Computed substitution energy and density of states near the Fermi level for point defects in crystals that contain platinum

The table below lists the substitution energy and density of states near the Fermi level of 11 point defects in crystals that contain platinum, calculated with PBE in CP2K.

```
crystal    crystal structure                                                               defect  substitution energy (eV)  DOS within 0.4 eV of the Fermi level (states/eV per atom)
PdPtSiGe              P2_1/m                                           Ga-doped, cell of 32 atoms                      -0.6                                                       0.27
AuPtSn4                 R-3m                                           Bi-doped, cell of 24 atoms                       0.4                                                       0.48
Li2PtOsO6                R-3                                            V-doped, cell of 40 atoms                      -3.8                                                       0.33
Cu3Pt             Cu3Au type                                           Ga-doped, cell of 32 atoms                      -1.2                                                       0.35
Ga2Pt                 I4/mmm  Pb-doped, −0.8% biaxial strain in the (001) plane, cell of 24 atoms                       1.3                                                       0.40
Al3Pt2                 P-3m1                                           Cd-doped, cell of 30 atoms                       1.7                                                       0.22
GaPt6Bi               P4/mmm                                           Ge-doped, cell of 32 atoms                       0.9                                                       0.55
PdPtSi          half-Heusler                                           Ni-doped, cell of 24 atoms                       0.3                                                       0.42
SrPt2            cubic Laves                                           Ba-doped, cell of 24 atoms                       0.4                                                       0.57
Pt                       fcc                                           Ru-doped, cell of 27 atoms                       0.1                                                       1.55
GaInPt          half-Heusler                                           Pb-doped, cell of 24 atoms                       0.8                                                       0.45
```

Knowing the substitution energy of a crystal here tells you little about its density of states near the Fermi level. The highest density of states near the Fermi level in the table belongs to Ru-doped Pt (1.55 states/eV per atom), the lowest to Cd-doped Al3Pt2 (0.22 states/eV per atom).